**Crystals that contain vanadium and their density and mean nearest-neighbour distance**

This section reports the density and mean nearest-neighbour distance of 13 crystals that contain vanadium. The values were computed at the PBEsol level using VASP. Unlike the other columns, the mean atomic mass comes from the formula alone.

```
crystal,density (g/cm³),mean atomic mass (u),mean nearest-neighbour distance (Å)
LaLuV2O8 (I-4m2),5.51,45.3,1.817
TiV2RuO8 (C222),4.78,31.6,1.906
VSnO4 (Cmmm),5.90,38.9,1.942
Ta2VB6 (R-3m),10.16,53.1,1.954
Nb2VB6 (R-3m),6.40,33.5,1.956
Hf3VO8 (C222),7.62,59.5,1.982
Ta3V2WC6 (P-6),11.50,75.1,2.078
Li2VSeS (Cmm2),3.20,35.2,2.414
TaNbV2Si4 (Pmmm),7.19,61.0,2.535
Sc2V2AlGaAs2 (Pm),5.62,54.8,2.560
TiVSi2 (Pmm2),4.71,38.7,2.572
VSbTe2Se2 (P2/m),6.33,97.6,2.594
V2Zn5Al (C222),6.65,57.0,2.654
```

The density ranges from 3.20 g/cm³ for Li2VSeS to 11.50 g/cm³ for Ta3V2WC6. Crystals with a higher density tend to have a higher mean atomic mass as well.

Ta2VB6 and VSbTe2Se2 run against this tendency. Ta2VB6 has the higher density (10.16 g/cm³ against 6.33 g/cm³), yet its mean atomic mass is lower (53.1 u against 97.6 u). Of the two, VSbTe2Se2 is the less dense, although its atoms are heavier. The reason is that its atoms take up more room, with a volume per atom of 25.633 Å³ against 8.671 Å³ for Ta2VB6. Density is the mean atomic mass divided by the volume per atom. The larger volume therefore outweighs the higher mass. Nb2VB6 and VSbTe2Se2 have nearly the same density, at 6.40 g/cm³ and 6.33 g/cm³. Their mean atomic masses, however, differ clearly: 33.5 u and 97.6 u.